For 12 crystals of space group R-3c, the band gap and density were calculated with LDA using Quantum ESPRESSO 7.5, and the results are given below.

```
crystal  band gap (eV)  density (g/cm³)
W2Pb3O9          2.685             10.1
Cu5Mo            0.000              9.8
LiTaO3           3.380              7.7
Sr3W2O9          3.298              7.3
LaAlO3           3.912              6.7
Ca3W2O9          3.226              6.4
GaBO3            4.535              5.1
Ti2O3            0.000              4.8
Al2O3            6.341              4.0
SrCO3            4.758              3.6
ScBO3            4.290              3.6
MgCO3            5.017              3.1
```

The highest density was found for W2Pb3O9, at 10.1 g/cm³. The lowest density belonged to MgCO3, at 3.1 g/cm³. Density and band gap tended to move in opposite directions: where the density was higher, the band gap was mostly smaller. One exception was LiTaO3: its density was higher than that of Ti2O3 (7.7 g/cm³ against 4.8 g/cm³), yet its band gap was larger (3.380 eV against 0.000 eV). Averaged over the 3 crystals that contain tungsten, the density was 7.9 g/cm³. For the remaining crystals the mean was 5.4 g/cm³.